The table lists the lattice parameter a, band gap and maximum zone-centre phonon frequency without LO shift of 15 crystals of space group R3m that contain selenium, calculated with PBE+D3(BJ) in VASP.

| crystal | a (Å) | band gap (eV) | max. phonon at Γ, no LO shift (cm⁻¹) |
|---|---|---|---|
| MoTeSe | 3.39 | 0.563 | 317.74 |
| WTeSe | 3.40 | 0.725 | 275.74 |
| ZrSeS | 3.60 | 0.000 | 322.96 |
| AlGaTeSe2 | 3.74 | 0.000 | 337.82 |
| ScGaTeSe2 | 3.82 | 0.000 | 267.63 |
| GaInSe2 | 3.90 | 0.326 | 262.93 |
| SbAsSe3 | 3.90 | 0.290 | 226.10 |
| GaSbTeSe2 | 3.93 | 0.000 | 204.88 |
| InSbSe3 | 4.01 | 0.363 | 204.49 |
| InBi3Se3S3 | 4.03 | 0.459 | 254.10 |
| GaTlTeSe | 4.09 | 0.000 | 229.30 |
| GaBiTe2Se | 4.11 | 0.000 | 173.48 |
| Zn2TeSe | 4.16 | 0.573 | 213.38 |
| Bi2Te2Se | 4.31 | 0.371 | 152.44 |
| Hg2TeSe | 4.51 | 0.000 | 158.84 |

Crystals with a higher maximum zone-centre phonon frequency without LO shift mostly showed a smaller lattice parameter a. Against this tendency, the maximum zone-centre phonon frequency without LO shift of GaTlTeSe (229.30 cm⁻¹) exceeded that of GaSbTeSe2 (204.88 cm⁻¹), while the lattice parameter a of GaTlTeSe, at 4.09 Å, was larger than that of GaSbTeSe2, at 3.93 Å.